Crystals that contain oxygen: calculated minimum direct gaps

The following table reports calculated values of the minimum direct gaps for 12 crystals that contain oxygen, obtained at the MS2 level in VASP. The structures had been optimised beforehand with PBE, a different method from that of the present calculations. Only the mean atomic mass is independent of the calculations, being determined by the formula alone.

| crystal | structure | mean atomic mass (u) | minimum direct gap (eV) |
|---|---|---|---|
| KAlSiO4 | P6_3 | 22.59 | 4.91 |
| Ba2ScTaO6 | P4/mmm | 59.66 | 1.36 |
| Ta2O5 | I4/mmm | 63.13 | 1.81 |
| SiO2 | P3_221 | 20.03 | 6.35 |
| TaAlO4 | I4_1/a | 45.32 | 3.73 |
| GaIn3O6 | R3 | 51.02 | 1.40 |
| BaSrTi2O6 | Imm2 | 41.67 | 2.48 |
| Sr2InAgO4 | P4/mmm | 57.74 | 1.97 |
| CsYTi2O6 | P4/mmm | 41.35 | 2.11 |
| BeAl2O4 | Pnma | 18.14 | 6.59 |
| ZrHfGe2O8 | I-4 | 45.25 | 4.32 |
| YTaO4 | C2/c | 55.64 | 4.39 |

- The minimum direct gap spans the range from 1.36 eV for Ba2ScTaO6 to 6.59 eV for BeAl2O4.
- Taken together, the entries show the mean atomic mass falling as the minimum direct gap grows in most cases, so that a larger minimum direct gap mostly goes with a lower mean atomic mass.
- A counterexample is provided by YTaO4, whose minimum direct gap is larger than that of CsYTi2O6 (4.39 eV against 2.11 eV) while its mean atomic mass is higher (55.64 u against 41.35 u).
- Those 3 crystals in the table that contain aluminium show a mean minimum direct gap of 5.08 eV, the rest one of 2.91 eV.